The table lists the density and mean nearest-neighbour distance of 9 crystals that contain gallium, calculated at the SevenNet-l3i5 level with SevenNet 0.13.0. Values of the mean atomic mass follow from the formula of each crystal and are not calculation results.

```
crystal,structure,density (g/cm³),mean atomic mass (u),mean nearest-neighbour distance (Å)
GaNi2Bi,Pmn2_1,10.2,99.0,2.5310
ZrGa3,I4/mmm,7.1,75.1,2.7648
Sr2TaGaO6,I4/m,6.8,52.2,2.1294
Ga3Sb2P,Imm2,5.1,80.6,2.4885
CaGa2,P6_3/mmc,4.6,59.8,2.8009
Ga3AsP2,I-4m2,4.4,57.7,2.4001
Na3Al3Ga2N6,P-6,3.6,26.7,1.9544
Al2GaInS5O,P1,3.5,41.5,2.1671
Al3GaP4,Cc,2.7,34.3,2.3766
```

In general, the mean nearest-neighbour distance is larger where the mean atomic mass is higher, although the relation is not strict. One departure from the trend concerns GaNi2Bi and CaGa2: the mean atomic mass of GaNi2Bi is higher (99.0 u versus 59.8 u), yet its mean nearest-neighbour distance (2.5310 Å) is smaller than that of CaGa2 (2.8009 Å).

Likewise, Sr2TaGaO6 does not follow the trend when compared with Al3GaP4: its mean atomic mass is higher (52.2 u against 34.3 u), whereas its mean nearest-neighbour distance, at 2.1294 Å, is smaller than the 2.3766 Å of Al3GaP4. The mean nearest-neighbour distance ranges from 1.9544 Å for Na3Al3Ga2N6 to 2.8009 Å for CaGa2. It should be borne in mind that such calculations do not indicate whether every crystal listed can be made. Some are known only on paper.